## Calculated change in volume per atom, distance to the site's neighbours and maximum gap near the Fermi level of point defects in crystals that contain carbon

The following table contains the change in volume per atom, distance to the site's neighbours and maximum gap near the Fermi level of 13 point defects in crystals that contain carbon. All values are calculated, using r2SCAN in the unnamed plane-wave code.

| crystal | crystal structure | defect | change in volume (%) | mean distance to neighbours (Å) | max. gap near the Fermi level (eV) |
|---|---|---|---|---|---|
| CuBC4N4 | P-43m | P-doped, cell of 40 atoms | 2.691 | 1.54 | 2.8 |
| KCSN | Pbcm | P-doped, cell of 32 atoms | 4.396 | 1.59 | 3.1 |
| Y2CN2O2 | P6_3/mmc | Al-doped, cell of 42 atoms | 2.617 | 1.69 | 3.0 |
| MgCN2 | R-3m | As-doped, cell of 64 atoms | 3.550 | 1.71 | 3.4 |
| MnCN2 | R-3m | As-doped, cell of 32 atoms | 5.346 | 1.72 | 1.4 |
| BC2N | P222_1 | O-doped, −0.8% biaxial strain in the (010) plane, cell of 32 atoms | 1.085 | 1.72 | 0.7 |
| C | diamond | O-doped, cell of 54 atoms | 1.332 | 1.72 | 1.4 |
| ZnCN2 | I-42d | Ga-doped, cell of 48 atoms | -0.540 | 2.08 | 2.2 |
| Si7SnC8 | F-43m | Sb-doped, cell of 32 atoms | 2.528 | 2.10 | 1.8 |
| SiC | wurtzite | 4.17% Au | 1.919 | 2.14 | 1.5 |
| Si4SnC5 | I-4m2 | In-doped, cell of 50 atoms | 0.080 | 2.17 | 1.3 |
| TiSiC2 | R3m | P-doped, cell of 48 atoms | 2.067 | 2.33 | 0.6 |
| Si7C | Pmm2 | Al-doped, cell of 32 atoms | 4.304 | 2.43 | 0.2 |

As-doped MgCN2 shows the largest maximum gap near the Fermi level, 3.4 eV, whereas Al-doped Si7C shows the smallest, 0.2 eV. A larger maximum gap near the Fermi level generally goes together with a smaller distance to the site's neighbours in this table.

SiC with 4.17% Au and O-doped BC2N run against this tendency. SiC with 4.17% Au has the larger maximum gap near the Fermi level of the two (1.5 eV against 0.7 eV), yet its distance to the site's neighbours is larger (2.14 Å against 1.72 Å). Another exception concerns As-doped MgCN2 and P-doped CuBC4N4. Of the two, As-doped MgCN2 has the larger maximum gap near the Fermi level, 3.4 eV as opposed to 2.8 eV. Its distance to the site's neighbours, however, is larger than that of P-doped CuBC4N4, at 1.71 Å against 1.54 Å. For the 7 entries that contain nitrogen, the maximum gap near the Fermi level averages 2.4 eV. The remaining entries average 1.1 eV.